We calculated minimum optical phonon frequency and bulk modulus for 8 crystals that contain mercury with RPBE. SIESTA was used for all runs. The results are listed below.

| crystal | structure | min. optical phonon at Γ (cm⁻¹) | bulk modulus (GPa) |
|---|---|---|---|
| ZnHgSeS | R3m | 36 | 56 |
| CdHgSeS | P3m1 | 28 | 41 |
| Hg4TeS3 | P-4m2 | 24 | 55 |
| MgHgTeSe | R3m | 22 | 36 |
| ZnHgTeSe | R3m | 19 | 38 |
| NaAuHg | P-6m2 | 18 | 36 |
| CaHg5 | P6/mmm | −32 | 41 |
| NaLiHg | P-6m2 | −35 | 18 |

The bulk modulus ranges from 18 GPa for NaLiHg to 56 GPa for ZnHgSeS. In most cases, the crystal with the higher bulk modulus also has the higher minimum optical phonon frequency.

CaHg5 and MgHgTeSe go against this tendency. CaHg5 has the higher bulk modulus of the two (41 GPa against 36 GPa). Yet its minimum optical phonon frequency is lower: −32 cm⁻¹ against 22 cm⁻¹. Splitting the table, the 3 crystals that contain sulfur average 51 GPa in bulk modulus. The others average 34 GPa. Imaginary phonon frequencies are given as negative numbers in this table. Where one appears, the structure is not stable in this form. The calculations say nothing about whether each crystal can be made. Some of them exist only on paper.